Computed distance to the site's neighbours, change in volume per atom and maximum gap near the Fermi level for point defects in crystals that contain zinc

Below are calculated values for 11 point defects in crystals that contain zinc. The table gives the distance to the site's neighbours, change in volume per atom and maximum gap near the Fermi level, computed with PBEsol in VASP.

```
crystal	crystal structure	defect	mean distance to neighbours (Å)	change in volume (%)	max. gap near the Fermi level (eV)
MgZnSiO4	Cm	B-doped, cell of 28 atoms	1.62	-1.59	2.56
ZnBe3O4	I-42m	Al-doped, +0.5% biaxial strain in the (001) plane, cell of 40 atoms	1.78	2.78	3.94
Zn4TeSe2S	Pmm2	I-doped, cell of 32 atoms	2.78	1.42	0.99
MgZnO2	C2/m	H-doped, cell of 36 atoms	2.22	2.04	2.27
ZnS	wurtzite	12.5% Au	2.42	1.41	1.44
ZnO	wurtzite	Zr-doped, cell of 36 atoms	1.99	3.33	0.72
ZnGa2O4	spinel	In-doped, cell of 28 atoms	2.08	3.78	1.85
MgZn5Te6	Cm	As-doped, cell of 24 atoms	2.47	-2.06	1.18
ZnCo2S4	spinel	Ti-doped, cell of 28 atoms	2.41	1.71	0.43
ZnAg2GeS4	I-4	In-doped, cell of 32 atoms	2.45	1.52	0.76
Mg3Zn2O5	R-3m	Al-doped, cell of 40 atoms	1.98	0.62	2.29
```

The largest change in volume per atom belongs to In-doped ZnGa2O4, at 3.78 %. The smallest belongs to As-doped MgZn5Te6, at −2.06 %. The change in volume per atom does not follow the distance to the site's neighbours in any clear way here. With almost equal distances to the site's neighbours (2.47 Å and 2.45 Å), As-doped MgZn5Te6 and In-doped ZnAg2GeS4 still differ clearly in change in volume per atom: −2.06 % against 1.52 %. Of the crystals in the table, 4 contain magnesium. They average −0.25 % in change in volume per atom. The remaining crystals average 2.28 %.